# Survey of maximum gap near the Fermi level and maximum atomic spin moment in point defects in crystals that contain lithium

We ran r2SCAN calculations in VASP 6.6.1 for 10 point defects in crystals that contain lithium. The table gives the resulting maximum gap near the Fermi level and maximum atomic spin moment for each of them.

```
crystal     crystal structure                                      defect  max. gap near the Fermi level (eV)  max. spin moment of an atom (μB)
Li2MnN2                 P-3m1                                     4.17% C                                0.73                               3.0
LiCrSi2O6                C2/c                Si vacancy, cell of 39 atoms                                0.81                               2.8
LiNbO3                    R3c                  Cr-doped, cell of 40 atoms                                1.29                               1.0
KLiTa2O6                   R3  Ta vacancy (site 1 of 2), cell of 29 atoms                                1.43                               1.0
Li2CrO4                  Cmcm                                       25% V                                2.37                               0.3
Li3BN2               P4_2/mnm                  Ge-doped, cell of 24 atoms                                0.45                               0.2
LiCl                rock salt                  Mg-doped, cell of 54 atoms                                5.60                               0.2
Na3LiAl4O8                 C2  Na vacancy (site 2 of 2), cell of 31 atoms                                4.63                               0.1
Na2LiRh3O6               C2/m                Na vacancy, cell of 35 atoms                                1.61                               0.1
LiF                 rock salt           Li interstitial, cell of 33 atoms                                8.10                               0.0
```

The maximum gap near the Fermi level spans from 0.45 eV for Ge-doped Li3BN2 up to 8.10 eV for the Li interstitial in LiF. As a rule, though not without exceptions, a crystal with a larger maximum atomic spin moment in this table has a smaller maximum gap near the Fermi level. Compare Cr-doped LiNbO3 with Ge-doped Li3BN2: the maximum atomic spin moment is larger for Cr-doped LiNbO3 (1.0 μB against 0.2 μB), while the maximum gap near the Fermi level is larger (1.29 eV against 0.45 eV). Mg-doped LiCl does not follow the tendency either. Its maximum atomic spin moment of 0.2 μB is larger than the 0.1 μB of the Na vacancy in Na2LiRh3O6, while its maximum gap near the Fermi level of 5.60 eV is larger than that of the Na vacancy in Na2LiRh3O6, which is 1.61 eV.